For each of 6 crystals of space group Fm-3m that contain oxygen, the following table gives the volume per atom, density and minimum direct gap as calculated with LDA+U in SIESTA.

```
crystal	volume per atom (Å³)	density (g/cm³)	minimum direct gap (eV)
Ba2TiSnO6	13.1	6.78	2.9
TiSnPb2O6	12.7	8.89	2.6
Ba2TiPbO6	13.9	7.49	1.5
Ba2HfTiO6	13.2	7.53	2.6
Ba2CdWO6	14.1	7.87	3.3
Ba2ZrTiO6	13.3	6.35	2.5
```

Here the volume per atom and the density appear to be largely unrelated. The density follows from the mean atomic mass and the volume per atom: dividing the former, in u, by the latter, in Å³, and multiplying by 1.6605 yields g/cm³. Across the table, the volume per atom ranges from 12.7 Å³ for TiSnPb2O6 to 14.1 Å³ for Ba2CdWO6.